Band gap and effective electron mass across a set of crystals that contain potassium

For this exercise we calculated the band gap and effective electron mass of 15 crystals that contain potassium with r2SCAN+rVV10, using VASP 6.6.1, and collected the results in the table. The structures used here were not relaxed with the same method: they had been relaxed with PBE beforehand. The column with the mean atomic mass comes straight from the formula, not from the calculations.

\begin{tabular}{lrrr}
\hline
crystal & mean atomic mass (u) & band gap (eV) & electron mass (mₑ) \\
\hline
KNa2SbI6 (P4/m) & 96.8 & 0.4 & 0.126 \\
KNa2SbBr6 (P4/m) & 68.6 & 0.9 & 0.192 \\
Cs2K2Ag2BiSb (Pm) & 111.3 & 1.2 & 0.221 \\
Cs3KAg2BiSb (Pm) & 123.0 & 1.2 & 0.240 \\
CsK3Ag2BiSb (Pm) & 99.6 & 1.1 & 0.240 \\
KNa2SbCl6 (P4/m) & 42.0 & 1.3 & 0.249 \\
K4Ag2BiSb (Amm2) & 87.9 & 1.3 & 0.254 \\
KSn2BiO6 (Pmm2) & 58.1 & 1.6 & 0.312 \\
KSn2BiO6 (Amm2) & 58.1 & 1.5 & 0.312 \\
K2SnBr6 (Fm-3m) & 75.1 & 1.6 & 0.368 \\
K2SeBr6 (Fm-3m) & 70.7 & 1.9 & 0.393 \\
K3LuI6 (Fm-3m) & 105.4 & 3.7 & 0.402 \\
K2TeBr6 (Fm-3m) & 76.1 & 2.2 & 0.424 \\
KLaTi2O6 (Amm2) & 37.0 & 2.5 & 1.005 \\
KHf2BiO6 (Pmm2) & 70.1 & 3.6 & 1.211 \\
\hline
\end{tabular}

The effective electron mass ranges from 0.126 mₑ for KNa2SbI6 to 1.211 mₑ for KHf2BiO6. In most cases, the crystal with the larger band gap also has the larger effective electron mass. Compare K3LuI6 with KLaTi2O6. Although K3LuI6 has the larger band gap of the two (3.7 eV against 2.5 eV), its effective electron mass of 0.402 mₑ is smaller than the 1.005 mₑ of KLaTi2O6.